Films with (110) faces: band gap and ionisation energy

What follows are calculated band gap and ionisation energy for 7 films with (110) faces. I did the calculations in GPAW 26.7.0 at the PBE level.

| crystal | crystal structure | film | band gap (eV) | ionisation energy (eV) |
|---|---|---|---|---|
| KNaGeF6(110) | F-43m | 5.9 Å | 5.53 | 8.304 |
| KCl(110) | – | 9 Å, K at the surface | 4.34 | 5.836 |
| BN(110) | zinc blende | 9.0 Å | 2.31 | 6.652 |
| Zn2TeS(110) | – | 9 Å, S at the surface | 1.09 | 5.483 |
| PbSe(110) | rock salt | 13.2 Å | 0.93 | 4.677 |
| ScAuSn(110) | half-Heusler | 4.6 Å | 0.38 | 4.130 |
| HfPtSe2S2(110) | Imm2 | 15.8 Å | 0.27 | 5.600 |

Where the band gap is larger, the ionisation energy is mostly higher as well. One case that goes against this is PbSe(110) and HfPtSe2S2(110): PbSe(110) has the larger band gap of the two (0.93 eV against 0.27 eV), yet its ionisation energy of 4.677 eV is lower than the 5.600 eV of HfPtSe2S2(110). KNaGeF6(110) comes out on top in band gap at 5.53 eV, while HfPtSe2S2(110) sits at the bottom with 0.27 eV.